### Density, mean nearest-neighbour distance and band gap for a set of crystals of space group P-43m

Calculations with PBE in GPAW were carried out for 14 crystals of space group P-43m, and the resulting density, mean nearest-neighbour distance and band gap are tabulated below. It should be kept in mind that the mean atomic mass depends only on the formula and is not a computed result.

```
crystal      mean atomic mass (u)  density (g/cm³)  mean nearest-neighbour distance (Å)  band gap (eV)
GaAl3N4                     25.84            3.872                                1.922           3.22
Zn4Te3S                     84.55            5.226                                2.515           0.98
GaIn3P4                     67.26            4.469                                2.484           0.62
Ti4Ni3PtSi4                 56.25            6.161                                2.435           0.43
Ga4Sb3As                    89.89            5.253                                2.599           0.00
AlBi3N4                     88.74            8.128                                2.120           0.00
B4SbN3                      25.88            4.886                                1.761           0.00
Ga4AsN3                     49.48            5.599                                2.095           0.00
In4SbAs3                   100.73            5.392                                2.708           0.00
Ga4Sb3P                     84.39            5.081                                2.549           0.00
Ta4Ge3C                    119.21            9.186                                2.243           0.00
Al4AsN3                     28.11            3.491                                2.028           0.00
GaIn3As4                    89.23            5.291                                2.582           0.00
GaIn3Sb4                   112.65            5.421                                2.772           0.00
```

The mean nearest-neighbour distance ranges from 1.761 Å for B4SbN3 to 2.772 Å for GaIn3Sb4. The mean nearest-neighbour distance and the mean atomic mass are seen to rise together in most cases, so that crystals with a larger mean nearest-neighbour distance tend to show a higher mean atomic mass. The trend does not hold for Ga4Sb3P and Ta4Ge3C: although Ga4Sb3P has the larger mean nearest-neighbour distance of the two (2.549 Å against 2.243 Å), its mean atomic mass of 84.39 u is lower than the 119.21 u of Ta4Ge3C. The same is observed for GaIn3P4 relative to AlBi3N4: with 2.484 Å against 2.120 Å, the mean nearest-neighbour distance of GaIn3P4 is larger, and yet its mean atomic mass is lower, at 67.26 u compared with 88.74 u. Although the mean nearest-neighbour distance is almost equal for AlBi3N4 (2.120 Å) and Ga4AsN3 (2.095 Å), a clear difference in mean atomic mass is found, 88.74 u compared with 49.48 u.